**Calculated effective electron mass and mean nearest-neighbour distance of sheets that contain tin**

We ran PBE+D3(BJ) calculations in VASP for 16 sheets that contain tin. The table shows the resulting effective electron mass and mean nearest-neighbour distance.

| crystal | form | electron mass (mₑ) | mean nearest-neighbour distance (Å) |
|---|---|---|---|
| HgSnSe2 | 3 layers | 0.25 | 2.65 |
| GeSn2Se6 | single layer | 0.31 | 2.62 |
| GeSnSe2S2 | single layer | 0.33 | 2.52 |
| GeSn2Se4S2 | single layer | 0.34 | 2.58 |
| SnSeS | single layer | 0.34 | 2.64 |
| Sn2SeS3 | 2 layers | 0.37 | 2.61 |
| Zr2PtSnS8 | single layer | 0.43 | 2.47 |
| PtSnS4 | single layer | 0.52 | 2.43 |
| ZrSnSe3S | 2 layers | 0.58 | 2.62 |
| HfSn2S6 | single layer | 0.59 | 2.56 |
| ZrSn2S6 | single layer | 0.65 | 2.57 |
| TiSn2S6 | single layer | 0.77 | 2.50 |
| MgSn3O4 | 2 layers | 0.78 | 2.11 |
| ZnSn3O4 | single layer | 0.78 | 2.11 |
| MgSn2O3 | single layer | 0.87 | 2.06 |
| MgSn5O6 | single layer | 1.00 | 2.15 |

The effective electron mass is largest for MgSn5O6, with 1.00 mₑ, and smallest for HgSnSe2, with 0.25 mₑ. Where the mean nearest-neighbour distance is larger, the effective electron mass is usually smaller. ZrSnSe3S is an exception. Its mean nearest-neighbour distance is larger than that of GeSnSe2S2 (2.62 Å against 2.52 Å), but its effective electron mass is larger (0.58 mₑ against 0.33 mₑ). GeSnSe2S2 and TiSn2S6 have nearly the same mean nearest-neighbour distance (2.52 Å and 2.50 Å). Their effective electron mass differs clearly: 0.33 mₑ against 0.77 mₑ.